# Density, minimum direct gap and minimum optical phonon frequency calculated for crystals of space group I4/mcm

The following table gives density, minimum direct gap and minimum optical phonon frequency for 11 crystals of space group I4/mcm. The values were obtained with PBEsol, as implemented in the unnamed plane-wave code.

| crystal | density (g/cm³) | minimum direct gap (eV) | min. optical phonon at Γ (cm⁻¹) |
|---|---|---|---|
| InTlTe2 | 7.6 | 0.4 | 24 |
| YTlTe2 | 7.0 | 0.5 | 28 |
| NaInTe2 | 5.4 | 0.7 | 46 |
| LuTlTe2 | 8.1 | 0.9 | 28 |
| ScTlTe2 | 6.6 | 0.9 | 26 |
| KInTe2 | 5.1 | 1.1 | 46 |
| RbInTe2 | 5.4 | 1.3 | 44 |
| CsInS2 | 4.4 | 2.1 | 47 |
| RbInS2 | 4.1 | 2.2 | 63 |
| KInS2 | 3.7 | 2.2 | 75 |
| YAlO3 | 5.5 | 3.6 | −171 |

KInS2 shows the highest minimum optical phonon frequency in the table, 75 cm⁻¹, while YAlO3 shows the lowest, −171 cm⁻¹. Crystals with a higher minimum optical phonon frequency mostly have a lower density. LuTlTe2 does not follow this tendency: its minimum optical phonon frequency is higher than that of YAlO3 (28 cm⁻¹ compared with −171 cm⁻¹), yet its density is higher (8.1 g/cm³ compared with 5.5 g/cm³).

The phonon frequencies below follow the usual convention of giving imaginary values as negative numbers. Any such value means the structure is not stable in its present form.